Values of maximum atomic spin moment, degree of spin polarisation near the Fermi level and density of states near the Fermi level for crystals that contain iron

Listed are 7 crystals that contain iron with their maximum atomic spin moment, degree of spin polarisation near the Fermi level and density of states near the Fermi level, each calculated with PBEsol+U in VASP 6.6.1. The calculations start from structures relaxed earlier with PBEsol.

```
crystal	max. spin moment of an atom (μB)	degree of spin polarisation (%)	DOS within 0.2 eV of the Fermi level (states/eV per atom)
Ba2NbFeO6 (P4/mmm)	4.4	52.59	0.038
BiFeO3 (cubic perovskite)	4.5	71.67	0.044
FeHgPb2O4 (P4/mmm)	3.6	94.44	0.066
VFeO4 (Cmmm)	4.1	68.24	0.088
FeF2 (rutile)	3.8	100.00	0.454
KFeF3 (cubic perovskite)	3.9	100.00	0.770
NdFeAsO (P4/nmm)	3.0	72.30	1.310
```

At the extremes of density of states near the Fermi level stand NdFeAsO with 1.310 states/eV per atom and Ba2NbFeO6 with 0.038 states/eV per atom. The maximum atomic spin moment and the density of states near the Fermi level tend to move in opposite directions across the table. An exception is KFeF3: its maximum atomic spin moment is larger than that of FeHgPb2O4 (3.9 μB against 3.6 μB), yet its density of states near the Fermi level is higher (0.770 states/eV per atom against 0.066 states/eV per atom).